**Calculated electron affinity and surface energy of films that contain fluorine**

Calculated values of the electron affinity and surface energy for 13 films that contain fluorine are summarized below. The calculations used PBE as implemented in VASP.

```
crystal        crystal structure    film  electron affinity (eV)  surface energy (J/m²)
BaZnPF(100)               P4/nmm   6.3 Å                     2.9                   0.62
Y2ClF(11-20)                 R3m   7.4 Å                     2.9                   0.55
ZnF2(001)                 rutile   6.3 Å                     4.5                   0.54
BaSrF4(11-20)               R-3m   6.4 Å                     1.0                   0.46
PdPtF8(100)                   C2   6.7 Å                     8.6                   0.36
CdF2(111)               fluorite  15.9 Å                     5.3                   0.32
LuF3(10-10)                P-3m1  13.4 Å                     2.0                   0.28
NaMnF4(001)               P2_1/c  11.2 Å                     5.1                   0.25
Na3Ag2F5(010)               Immm   4.9 Å                     3.5                   0.22
Na4H3F(110)               P4/mmm   7.2 Å                     0.8                   0.21
CuAgF4(001)               P2_1/c   5.7 Å                     7.0                   0.11
CsKF2(110)                P4/mmm   8.8 Å                     0.8                   0.08
Na2BrF(110)               P4/mmm   8.4 Å                     2.1                  −0.04
```

Among these crystals, BaZnPF(100) has the highest surface energy, 0.62 J/m², and Na2BrF(110) the lowest, −0.04 J/m². Within this table, the surface energy and the electron affinity show no clear relation. Averaged over the 4 crystals that contain sodium, the surface energy is 0.16 J/m². For the remaining crystals, the average is 0.37 J/m².